## Calculated density of states near the Fermi level and Fermi velocity of crystals of the CsCl type

Using VASP 6.6.1 with PBE, we obtained the density of states near the Fermi level and Fermi velocity of 13 crystals of the CsCl type, listed below. We used structures previously relaxed at the PBEsol level.

```json
[
  {"crystal": "TiFe", "DOS within 0.2 eV of the Fermi level (states/eV per atom)": 0.30, "mean Fermi velocity (×10⁵ m/s)": 4.7},
  {"crystal": "LiZn", "DOS within 0.2 eV of the Fermi level (states/eV per atom)": 0.30, "mean Fermi velocity (×10⁵ m/s)": 10.4},
  {"crystal": "GaIn", "DOS within 0.2 eV of the Fermi level (states/eV per atom)": 0.41, "mean Fermi velocity (×10⁵ m/s)": 14.4},
  {"crystal": "AlNi", "DOS within 0.2 eV of the Fermi level (states/eV per atom)": 0.41, "mean Fermi velocity (×10⁵ m/s)": 7.4},
  {"crystal": "InSn", "DOS within 0.2 eV of the Fermi level (states/eV per atom)": 0.51, "mean Fermi velocity (×10⁵ m/s)": 13.4},
  {"crystal": "YRh", "DOS within 0.2 eV of the Fermi level (states/eV per atom)": 0.52, "mean Fermi velocity (×10⁵ m/s)": 4.9},
  {"crystal": "MgNi", "DOS within 0.2 eV of the Fermi level (states/eV per atom)": 0.58, "mean Fermi velocity (×10⁵ m/s)": 4.1},
  {"crystal": "FeCo", "DOS within 0.2 eV of the Fermi level (states/eV per atom)": 0.75, "mean Fermi velocity (×10⁵ m/s)": 3.8},
  {"crystal": "ScRu", "DOS within 0.2 eV of the Fermi level (states/eV per atom)": 0.87, "mean Fermi velocity (×10⁵ m/s)": 5.4},
  {"crystal": "CuPt", "DOS within 0.2 eV of the Fermi level (states/eV per atom)": 1.04, "mean Fermi velocity (×10⁵ m/s)": 3.1},
  {"crystal": "ZrCu", "DOS within 0.2 eV of the Fermi level (states/eV per atom)": 1.36, "mean Fermi velocity (×10⁵ m/s)": 3.0},
  {"crystal": "VRu", "DOS within 0.2 eV of the Fermi level (states/eV per atom)": 1.53, "mean Fermi velocity (×10⁵ m/s)": 3.1},
  {"crystal": "CoRu", "DOS within 0.2 eV of the Fermi level (states/eV per atom)": 1.65, "mean Fermi velocity (×10⁵ m/s)": 3.2}
]
```

A similar density of states near the Fermi level does not mean a similar Fermi velocity: InSn and YRh have 0.51 states/eV per atom and 0.52 states/eV per atom, but 13.4 ×10⁵ m/s and 4.9 ×10⁵ m/s. Crystals with a higher density of states near the Fermi level tend to have a lower Fermi velocity. The trend does not hold for InSn and TiFe. Although InSn has the higher density of states near the Fermi level (0.51 states/eV per atom versus 0.30 states/eV per atom), its Fermi velocity of 13.4 ×10⁵ m/s is higher than the 4.7 ×10⁵ m/s of TiFe. The 3 crystals that contain ruthenium have a mean density of states near the Fermi level of 1.35 states/eV per atom, compared with 0.62 states/eV per atom for the rest.